**Calculated electron affinity and minimum direct gap of films with (110) faces**

We calculated the electron affinity and minimum direct gap of 9 films with (110) faces with PBE, using GPAW, and the results are listed below. The geometries come from an earlier relaxation with r2SCAN.

```
crystal        crystal structure              film  electron affinity (eV)  minimum direct gap (eV)
K2SiF6(110)                Fm-3m            11.4 Å                   1.373                      6.9
InAs(110)            zinc blende             8.6 Å                   3.859                      0.9
GaP(110)             zinc blende             5.8 Å                   4.898                      0.8
PbSe(110)              rock salt             8.8 Å                   3.309                      1.2
Si3Sn(110)                  C2/m  11.6 Å, H-capped                   3.455                      1.9
Cd2Sn3O8(110)               C2/m            10.9 Å                   5.626                      1.0
CdO(110)             zinc blende             5.4 Å                   4.720                      0.8
AlSb(110)            zinc blende            10.9 Å                   4.064                      1.2
AlN(110)             zinc blende             6.2 Å                   3.127                      2.8
```

Crystals with a larger electron affinity tend to have a smaller minimum direct gap, though not in every case. An example that breaks the pattern: Cd2Sn3O8(110) (electron affinity 5.626 eV, minimum direct gap 1.0 eV) and CdO(110) (electron affinity 4.720 eV, minimum direct gap 0.8 eV). Although the electron affinity of Cd2Sn3O8(110) is larger, its minimum direct gap is larger.